Calculations with PBEsol in GPAW 26.7.0 were carried out for 16 crystals of four elements. The table gives the resulting shear modulus, elastic constant C44, longitudinal speed of sound and density.

```
crystal             shear modulus (GPa)  C44 (GPa)  longitudinal speed of sound (km/s)  density (g/cm³)
Cs2NaLaCl6 (Fm-3m)                 9.65          7                               3.148             3.28
Li2Ag2TeSe (P4mm)                 15.82         13                               3.244             6.13
Zn2HgTe2S (P3m1)                  18.61         17                               3.455             6.34
K2Be2SbAs (P-6m2)                 27.43         17                               4.735             3.29
Rb2NaInF6 (Fm-3m)                 22.89         19                               4.107             4.30
Zn3HgSeS3 (P3m1)                  25.92         21                               4.301             5.53
Ca2ZrTiO6 (P4mm)                  46.37         32                               6.582             4.03
ZnAlGaSe4 (I-4)                   25.74         36                               4.002             4.81
Zn2CdSeS2 (I-4m2)                 25.98         36                               4.604             4.87
Al4SbAs2P (I-42m)                 37.61         49                               5.785             3.60
Zn2GaCuS4 (I-42m)                 35.51         49                               5.519             4.31
ScAlIn2O6 (R3)                    86.44         85                               7.119             5.83
La2ScAlO6 (P4/mmm)               115.46        105                               7.420             6.20
MgAl4CdO8 (F-43m)                 80.17        114                               8.229             4.37
TiNbCN (P4/mmm)                  200.55        170                               9.211             6.80
TaNbV2C4 (P4/mmm)                215.58        175                               8.329             8.76
```

- No crystal in the table exceeds the shear modulus of TaNbV2C4, which is 215.58 GPa, and none falls below that of Cs2NaLaCl6, which is 9.65 GPa.
- Crystals with a higher shear modulus tend to have a higher longitudinal speed of sound as well, although the relation is not strict.
- One departure from the trend concerns ZnAlGaSe4 and Rb2NaInF6. With a shear modulus of 25.74 GPa, ZnAlGaSe4 lies above Rb2NaInF6 at 22.89 GPa, but its longitudinal speed of sound, 4.002 km/s, is lower than that of Rb2NaInF6, 4.107 km/s.